### Films with (100) faces: density of states near the Fermi level and mean nearest-neighbour distance

This data set contains 10 films with (100) faces. For each, the unnamed code with PBEsol provides the calculated density of states near the Fermi level and mean nearest-neighbour distance.

```
crystal,crystal structure,film,DOS within 0.2 eV of the Fermi level (states/eV per atom),mean nearest-neighbour distance (Å)
CuAg2Sn(100),Pmn2_1,9.2 Å,0.24,2.764
Cu2AgSn(100),–,"9 Å, Sn at the surface",0.30,2.645
Al4In8Cu3Ag3(100),–,"10 Å, Al at the surface",0.31,2.643
TaGe4Sn3(100),–,"11 Å, Ta at the surface",0.48,2.602
AuSn2Sb2(100),Aea2,6.6 Å,0.59,2.736
La2Co2SiSn(100),–,"8 Å, Sn at the surface",0.63,2.484
LaNi2Ge2(100),I4/mmm,4.2 Å,0.88,2.402
Ta3Nb2W5(100),–,"8 Å, Nb at the surface",1.03,2.670
V8N(100),P4_2/mnm,12.9 Å,1.09,2.184
MnFe2Co3Ni(100),–,"10 Å, Mn at the surface",1.19,2.437
```

The data show a tendency for the density of states near the Fermi level to fall as the mean nearest-neighbour distance rises, so crystals with a larger mean nearest-neighbour distance mostly show a lower density of states near the Fermi level. Ta3Nb2W5(100) breaks the pattern relative to TaGe4Sn3(100). Its mean nearest-neighbour distance is larger (2.670 Å against 2.602 Å), while its density of states near the Fermi level is higher (1.03 states/eV per atom against 0.48 states/eV per atom).

AuSn2Sb2(100) also breaks the tendency: its mean nearest-neighbour distance of 2.736 Å is larger than the 2.645 Å of Cu2AgSn(100), yet its density of states near the Fermi level of 0.59 states/eV per atom is higher than the 0.30 states/eV per atom of Cu2AgSn(100). V8N(100) shows the smallest mean nearest-neighbour distance (2.184 Å), while CuAg2Sn(100) shows the largest (2.764 Å).